The mean nearest-neighbour distance and lattice parameter c of crystals with the wurtzite structure that contain nitrogen

The table lists the mean nearest-neighbour distance and lattice parameter c of 7 crystals with the wurtzite structure that contain nitrogen, calculated with LDA in the unnamed code.

| crystal | mean nearest-neighbour distance (Å) | c (Å) |
|---|---|---|
| WN | 1.974 | 6.3560 |
| AcN | 2.501 | 6.1547 |
| TaN | 1.956 | 6.0136 |
| NbN | 1.963 | 5.9334 |
| InN | 2.136 | 5.6642 |
| AlN | 1.876 | 4.9436 |
| BN | 1.548 | 4.1751 |

WN shows the largest lattice parameter c in the table (6.3560 Å), while BN shows the smallest lattice parameter c (4.1751 Å). A larger mean nearest-neighbour distance tends to go with a larger lattice parameter c, although not in every case. Take InN and TaN. The mean nearest-neighbour distance of InN is larger, 2.136 Å against 1.956 Å, but its lattice parameter c, 5.6642 Å, is smaller than that of TaN, 6.0136 Å.